Crystals of space group P4/mmm: formation energy, bulk modulus and mean nearest-neighbour distance

The rows hold 11 crystals of space group P4/mmm. Their formation energy, bulk modulus and mean nearest-neighbour distance are calculated values, obtained with HSE06 in the unnamed plane-wave code.

| crystal | formation energy (eV/atom) | bulk modulus (GPa) | mean nearest-neighbour distance (Å) |
|---|---|---|---|
| Ca6SiGeO2 | -1.55 | 63.64 | 2.55 |
| Sr6SiGeO2 | -1.40 | 50.85 | 2.73 |
| Ba6SiGeO2 | -1.30 | 41.79 | 2.90 |
| Y3Zn2Pd | -0.62 | 68.68 | 3.06 |
| InAuPd2 | -0.59 | 147.01 | 2.84 |
| TiAl | -0.45 | 122.32 | 2.81 |
| Nb5WMo4 | -0.12 | 240.21 | 2.77 |
| NbAu3 | -0.09 | 165.11 | 2.89 |
| TiAlAg2 | -0.04 | 104.60 | 2.80 |
| NbCo2Rh | 0.00 | 271.41 | 2.60 |
| AlCu2W | 0.10 | 182.78 | 2.56 |

Sort the rows by formation energy, and the bulk modulus mostly rises along with it. Ba6SiGeO2 and Ca6SiGeO2 go against this. Ba6SiGeO2 has the higher formation energy (-1.30 eV/atom against -1.55 eV/atom) but the lower bulk modulus (41.79 GPa against 63.64 GPa). Compare also TiAlAg2 and InAuPd2. TiAlAg2 has the higher formation energy: -0.04 eV/atom, while InAuPd2 has -0.59 eV/atom. Its bulk modulus is nevertheless lower: 104.60 GPa, while InAuPd2 has 147.01 GPa. Replacing one element by the next in its group gives Ca6SiGeO2 63.64 GPa, Sr6SiGeO2 50.85 GPa, Ba6SiGeO2 41.79 GPa. The bulk modulus decreases each time. The 3 crystals that contain niobium have a mean bulk modulus of 225.58 GPa. The others average 97.71 GPa. The bulk modulus ranges from 41.79 GPa for Ba6SiGeO2 to 271.41 GPa for NbCo2Rh.